Films that contain oxygen: calculated ionisation energy, surface energy and mean nearest-neighbour distance

We report the ionisation energy, surface energy and mean nearest-neighbour distance of 9 films that contain oxygen, calculated at the PBEsol level with Quantum ESPRESSO.

| crystal | crystal structure | film | ionisation energy (eV) | surface energy (J/m²) | mean nearest-neighbour distance (Å) |
|---|---|---|---|---|---|
| CO2(001) | P4_12_12 | 5.6 Å | 9.02 | −0.5 | 1.308 |
| LaBO3(010) | Pnma | 7.6 Å | 6.31 | 1.3 | 1.568 |
| ZrSiO4(110) | I4_1/amd | 7.0 Å | 7.80 | 1.3 | 1.723 |
| AlInO3(010) | Cc | 6.1 Å | 6.48 | 1.3 | 1.786 |
| LiNbO3(11-20) | R3c | 7.7 Å | 7.21 | 1.2 | 1.877 |
| LiGaO2(11-20) | R-3m | 7.3 Å | 5.84 | 1.7 | 1.929 |
| HfO2(001) | Pbca | 15.1 Å | 7.24 | 1.8 | 2.047 |
| BaLa2HfO6(001) | P2_1/c | 4.4 Å | 3.21 | 1.3 | 2.160 |
| BaPbO3(100) | I4/mcm | 6.0 Å | 5.55 | 0.7 | 2.196 |

On the whole, the data show an inverse tendency, with a smaller mean nearest-neighbour distance mostly found alongside a higher ionisation energy. One exception is HfO2(001) relative to LaBO3(010). The ionisation energy is 7.24 eV for HfO2(001) and 6.31 eV for LaBO3(010), but the mean nearest-neighbour distance of HfO2(001), 2.047 Å, is larger than the 1.568 Å of LaBO3(010). Across the table, the mean nearest-neighbour distance spans from 1.308 Å in CO2(001) up to 2.196 Å in BaPbO3(100).